A table of maximum atomic spin moment and formation energy for crystals of space group P-6m2 that contain germanium

Consider the 6 crystals of space group P-6m2 that contain germanium in the table below, whose maximum atomic spin moment and formation energy have been obtained from PBEsol calculations run in Quantum ESPRESSO 7.5. The mean atomic mass in the table is not a result of the calculations but follows directly from the formula.

\begin{tabular}{lrrr}
\hline
crystal & mean atomic mass (u) & max. spin moment of an atom (μB) & formation energy (eV/atom) \\
\hline
Co5Ni2SiGe3 & 59.8 & 0.96 & -0.2497 \\
Mn2ZnCoGe2 & 63.2 & 2.59 & -0.0066 \\
Mn2CoRuGe2 & 69.2 & 2.54 & -0.1467 \\
Mn2CoRhGe2 & 69.5 & 2.78 & -0.2474 \\
Mn2CoIrGe2 & 84.4 & 2.75 & -0.1696 \\
VCo2Ir2Ge & 104.3 & 0.89 & -0.0580 \\
\hline
\end{tabular}

The formation energy does not follow the maximum atomic spin moment in any obvious way here. Compare Mn2ZnCoGe2 and Mn2CoRuGe2. Their maximum atomic spin moment is almost equal (2.59 μB and 2.54 μB), while the formation energy is −0.0066 eV/atom for the first and −0.1467 eV/atom for the second. The maximum atomic spin moment is largest for Mn2CoRhGe2, at 2.78 μB, and smallest for VCo2Ir2Ge, at 0.89 μB.